Each row of the table is one of 11 crystals of two elements, and the columns give the elastic constant C33, Poisson's ratio and Debye temperature. All values come from calculations with PET-MAD-S 1.6, run in UPET.

```
crystal  structure  C33 (GPa)  Poisson's ratio  elastic Debye temperature (K)
CdAu4         R-3m     148.84           0.4371                          120.1
HgTe      wurtzite      73.22           0.3416                          137.1
AuPt       WC type     212.46           0.4117                          171.2
AuRu       WC type     275.27           0.4133                          210.1
Zn2Ag3        R-3m     152.62           0.3705                          215.8
Ga2Pd       I4/mcm     149.05           0.3867                          230.5
ZnSe      wurtzite     116.95           0.2969                          272.6
Ta4Cu3      P6/mmm     312.51           0.2499                          362.5
WP          I4_1md     337.89           0.3069                          412.3
Al5Cu       I4/mcm     169.30           0.3166                          443.4
NbP        WC type     345.29           0.2272                          547.7
```

As a general tendency, the Poisson's ratio is lower where the Debye temperature is higher. AuRu and HgTe go against this tendency. The Debye temperature of AuRu (210.1 K) is higher than that of HgTe (137.1 K), yet its Poisson's ratio (0.4133) is higher than the Poisson's ratio of HgTe (0.3416). The highest Debye temperature in the table belongs to NbP, at 547.7 K. The lowest belongs to CdAu4, at 120.1 K. The mean Debye temperature is 167.1 K for the 3 crystals that contain gold and 327.7 K for all the others.